I have now computed change in volume per atom, distance to the site's neighbours and substitution energy for 10 titanium-doped crystals with PBE, running VASP, and the results are collected in the following table.

| crystal | crystal structure | defect | change in volume (%) | mean distance to neighbours (Å) | substitution energy (eV) |
|---|---|---|---|---|---|
| Li2NbBiO6 | R3 | Ti-doped, cell of 40 atoms | -1.1 | 2.0034 | 1.57 |
| TaWMoP3 | P3m1 | Ti-doped, cell of 24 atoms | -0.4 | 2.5114 | -0.66 |
| ZrWC | P3m1 | Ti-doped, cell of 27 atoms | -1.3 | 2.1811 | -0.16 |
| Nb | bcc | Ti-doped, cell of 32 atoms | -0.2 | 2.8691 | 0.05 |
| Cr2WMoN4 | P3m1 | Ti-doped, cell of 32 atoms | -0.3 | 2.1899 | -2.47 |
| Ta | bcc | Ti-doped, cell of 32 atoms | -0.2 | 2.8737 | 0.15 |
| Zr2HfCN2 | I4mm | Ti-doped, cell of 30 atoms | -0.9 | 2.2838 | 0.52 |
| NbNiSi | half-Heusler | Ti-doped, cell of 24 atoms | -0.7 | 2.3606 | -1.31 |
| TaNbCN | P3m1 | Ti-doped, cell of 36 atoms | -0.5 | 2.2197 | -0.74 |
| Ba2ZrSnO6 | Fm-3m | Ti-doped, cell of 40 atoms | -1.3 | 2.0282 | -4.23 |

As far as I can see, the change in volume per atom tends to follow the distance to the site's neighbours: where the distance to the site's neighbours is larger, the change in volume per atom is usually larger too. I note an exception in Ti-doped NbNiSi compared with Ti-doped Cr2WMoN4: its distance to the site's neighbours is larger (2.3606 Å versus 2.1899 Å), while its change in volume per atom is smaller (-0.7 % versus -0.3 %). For the 3 entries that contain zirconium, I get a mean distance to the site's neighbours of 2.1644 Å. The other crystals give a mean of 2.4325 Å. Ti-doped ZrWC and Ti-doped Cr2WMoN4 have nearly the same distance to the site's neighbours (2.1811 Å and 2.1899 Å), yet their change in volume per atom differs clearly, at -1.3 % against -0.3 %. For the defects, which are neutral, I give energies for atoms exchanged with the pure elements.